For this report, the Debye temperature, elastic constant C11 and shear modulus of 19 crystals that contain nitrogen were calculated with optB88-vdW using CP2K 2026.2, and the results are collected in the following table. The column for mean atomic mass follows from the formula alone and is therefore not a calculated result.

```
crystal    structure  elastic Debye temperature (K)  mean atomic mass (u)  C11 (GPa)  shear modulus (GPa)
TaN        NiAs type                         550.93                    97     526.96               203.73
HfTiCN        P4/mmm                         672.91                    63     491.09               197.23
NbMoN2         P-6m2                         699.54                    54     565.81               182.29
NbN        NiAs type                         690.69                    53     455.61               173.94
ZrHfCN          P3m1                         552.59                    74     471.08               148.81
ZrN        rock salt                         648.78                    53     531.53               145.63
NbN        rock salt                         593.97                    53     653.49               126.86
AlN      zinc blende                         941.12                    20     285.53               126.21
TaN        rock salt                         417.03                    97     713.53               114.34
GaN         wurtzite                         603.22                    42     316.20               101.41
HfGeN2          R-3m                         470.96                    70     328.65               100.28
ZrGeN2          R-3m                         558.81                    48     307.25                96.17
InN        rock salt                         480.38                    64     253.12                95.59
InAlN2          P3m1                         528.31                    42     249.32                75.30
Al2PN           P3m1                         649.76                    25     191.50                63.88
HgSiPN          P3m1                         319.70                    68     137.71                40.21
Pt2NCl         P-4m2                         230.18                   110     185.24                34.11
YGaN2          P-4m2                         344.60                    47     209.18                32.99
Hf2CN4         P-3m1                         292.14                    61     233.09                32.74
```

Of all the crystals in the table, TaN (rock salt) has the highest elastic constant C11 at 713.53 GPa, while HgSiPN has the lowest elastic constant C11 at 137.71 GPa. In most cases, the crystals with a higher shear modulus are also the ones whose elastic constant C11 is higher, so the two properties tend to rise together. When HfTiCN and TaN (rock salt) are compared, the tendency is reversed: HfTiCN has the higher shear modulus, 197.23 GPa against 114.34 GPa, yet its elastic constant C11 is lower, 491.09 GPa against 713.53 GPa. If the table is split into the 3 crystals that contain niobium and the others, the mean elastic constant C11 is 558.30 GPa for the first group and 339.44 GPa for the second. With a shear modulus of 126.86 GPa, NbN (rock salt) is very close to AlN at 126.21 GPa, yet the elastic constant C11 of NbN (rock salt) is 653.49 GPa compared with 285.53 GPa for AlN.